Calculations with PBEsol in FLEUR give the maximum atomic spin moments of the 12 crystals that contain oxygen listed in the table below. The structures used here are not relaxed with the present method but had been relaxed earlier with PBE. The mean atomic mass in the table is not a result of the calculations. It follows directly from the formula.

```
crystal            structure  mean atomic mass (u)  max. spin moment of an atom (μB)
LiMnFeO4                Imma                    26                              2.62
TiVO3                    R-3                    29                              1.28
CuO2                   Fd-3m                    32                              0.00
FeNiO3                   R-3                    33                              1.30
NbVO4                   Cmmm                    35                              1.45
FeNiO2                  P3m1                    37                              3.71
Co2Ni3O5                R-3m                    37                              2.49
CaRuO3      cubic perovskite                    38                              1.12
ZrMn2SnO6                 R3                    42                              4.31
La2CrAlO6                R-3                    45                              2.51
IrRu2MoO8               Pmmm                    52                              0.61
TaFeGePbO6             F-43m                    61                              3.55
```

Of all the crystals in the table, ZrMn2SnO6 has the largest maximum atomic spin moment, 4.31 μB, and CuO2 the smallest, 0.00 μB. Between the mean atomic mass and the maximum atomic spin moment no clear relation can be seen in this table.

A word of caution is in order: the calculations do not establish that each of these crystals can be made, and some of them exist only on paper.